Below are 10 tellurium vacancies in crystals that contain tellurium. Their outward shift of the neighbours, maximum shift of a host atom and defect formation energy come from rev-vdW-DF2 calculations run in VASP 6.6.1.

```json
[
  {"crystal": "WMoTe3Se", "crystal structure": "P3m1", "defect": "Te vacancy (site 2 of 3), cell of 23 atoms", "mean outward shift of neighbours (Å)": -0.088, "max. shift of a host atom (Å)": 0.1, "defect formation energy (eV)": 2.63},
  {"crystal": "Mo4Te7S", "crystal structure": "P3m1", "defect": "Te vacancy (site 3 of 7), cell of 35 atoms", "mean outward shift of neighbours (Å)": 0.140, "max. shift of a host atom (Å)": 0.2, "defect formation energy (eV)": 2.58},
  {"crystal": "TaWTe4", "crystal structure": "P-6m2", "defect": "Te vacancy (next to 3 Ta), cell of 23 atoms", "mean outward shift of neighbours (Å)": -0.221, "max. shift of a host atom (Å)": 0.3, "defect formation energy (eV)": 2.37},
  {"crystal": "MoTeSe", "crystal structure": "Cm", "defect": "Te vacancy (site 1 of 4), cell of 23 atoms", "mean outward shift of neighbours (Å)": -0.083, "max. shift of a host atom (Å)": 0.2, "defect formation energy (eV)": 2.27},
  {"crystal": "Ga2TeSe", "crystal structure": "P6_3mc", "defect": "Te vacancy, cell of 31 atoms", "mean outward shift of neighbours (Å)": -0.244, "max. shift of a host atom (Å)": 0.3, "defect formation energy (eV)": 2.13},
  {"crystal": "SnBiSbTe4", "crystal structure": "R3m", "defect": "Te vacancy (next to 3 Bi and 3 Sn), cell of 27 atoms", "mean outward shift of neighbours (Å)": -0.138, "max. shift of a host atom (Å)": 0.2, "defect formation energy (eV)": 1.93},
  {"crystal": "W2TeSe2S", "crystal structure": "P3m1", "defect": "Te vacancy, cell of 23 atoms", "mean outward shift of neighbours (Å)": -0.121, "max. shift of a host atom (Å)": 0.2, "defect formation energy (eV)": 1.75},
  {"crystal": "MnBi2Te4", "crystal structure": "R-3m", "defect": "Te vacancy (3-fold site), +3% biaxial strain in the (0001) plane, cell of 27 atoms", "mean outward shift of neighbours (Å)": -0.199, "max. shift of a host atom (Å)": 0.4, "defect formation energy (eV)": 1.58},
  {"crystal": "GeSb4Te7", "crystal structure": "P-3m1", "defect": "Te vacancy (site 1 of 4), cell of 35 atoms", "mean outward shift of neighbours (Å)": -0.163, "max. shift of a host atom (Å)": 0.2, "defect formation energy (eV)": 1.54},
  {"crystal": "Mo2TeS3", "crystal structure": "P3m1", "defect": "Te vacancy, cell of 23 atoms", "mean outward shift of neighbours (Å)": -0.068, "max. shift of a host atom (Å)": 0.1, "defect formation energy (eV)": 1.50}
]
```

The outward shift of the neighbours ranges from -0.244 Å for the Te vacancy in Ga2TeSe up to 0.140 Å for the Te vacancy in Mo4Te7S. As a tendency, the crystals with the larger outward shifts of the neighbours are those with the smaller maximum shifts of a host atom, with some exceptions. Compare the Te vacancy in Mo4Te7S and the Te vacancy in WMoTe3Se: the outward shift of the neighbours is 0.140 Å for the Te vacancy in Mo4Te7S and -0.088 Å for the Te vacancy in WMoTe3Se, while the maximum shift of a host atom is 0.2 Å and 0.1 Å. So here the larger outward shift of the neighbours goes with the larger maximum shift of a host atom. The 4 crystals that contain molybdenum have a mean outward shift of the neighbours of -0.025 Å, the others one of -0.181 Å. For these energies, the defects are taken as neutral and the atoms are exchanged with the pure elements.